**Maximum atomic spin moment and band gap on the k-point mesh of crystals that contain oxygen**

The maximum atomic spin moment and band gap on the k-point mesh were calculated for 9 crystals that contain oxygen. The method is r2SCAN. The program is VASP. Relaxation of the structures was done earlier, with PBE+U. Zero stands for any gap under 0.1 eV.

```
crystal      structure  max. spin moment of an atom (μB)  gap on the k-point mesh (eV)
NiAg3O3       P4_2/mnm                              0.00                           0.0
Ba3Li2V4O13     I4/mmm                              0.80                           0.0
Ca2InNiO5         Ima2                              1.08                           0.0
Ca4ZrMn3O12       Amm2                              2.76                           0.0
Cs4Co2O5          C2/c                              2.81                           0.9
BaMn3SnO9        P-6c2                              2.88                           0.5
CsMnSe2O8           C2                              3.79                           1.1
Na3Mn2FeO6         P-1                              4.09                           0.8
Li2MnP2O7         C2/c                              4.55                           2.8
```

The largest value of the maximum atomic spin moment is 4.55 μB, for Li2MnP2O7. The smallest is 0.00 μB, for NiAg3O3. The band gap on the k-point mesh and the maximum atomic spin moment tend to rise together. A larger band gap on the k-point mesh mostly goes with a larger maximum atomic spin moment. The tendency does not hold for Cs4Co2O5 and BaMn3SnO9. The band gap on the k-point mesh of Cs4Co2O5 is larger (0.9 eV, against 0.5 eV for BaMn3SnO9). Its maximum atomic spin moment is smaller (2.81 μB, against 2.88 μB).